Collected below are the formation energy, elastic constant C11 and elastic constant C33 of 8 crystals of space group R3m, obtained from SevenNet-l3i5 calculations carried out with SevenNet 0.13.0.

| crystal | formation energy (eV/atom) | C11 (GPa) | C33 (GPa) |
|---|---|---|---|
| NbSi7C8 | -0.18 | 364.8 | 408 |
| TaNbW5Mo | -0.09 | 371.0 | 362 |
| Ga2In3AsP4 | -0.28 | 110.0 | 116 |
| Al4GaSb3P2 | -0.29 | 89.9 | 101 |
| MgRhP2 | -0.18 | 94.5 | 98 |
| ScZnAlO4 | -2.74 | 266.0 | 292 |
| MgZn3GeO6 | -1.55 | 88.0 | 201 |
| In4BiAsP2 | -0.11 | 66.4 | 89 |

At the upper end of the formation energy values stands TaNbW5Mo with -0.09 eV/atom. The lower end is held by ScZnAlO4, with -2.74 eV/atom. Ordering the crystals by formation energy does not bring any clear order into their values of elastic constant C11. Splitting the table, one finds a mean formation energy of -0.21 eV/atom among the 4 crystals that contain phosphorus and of -1.14 eV/atom among the others.

It should be kept in mind that calculations like these cannot tell whether all of the crystals can be made. Several exist only on paper.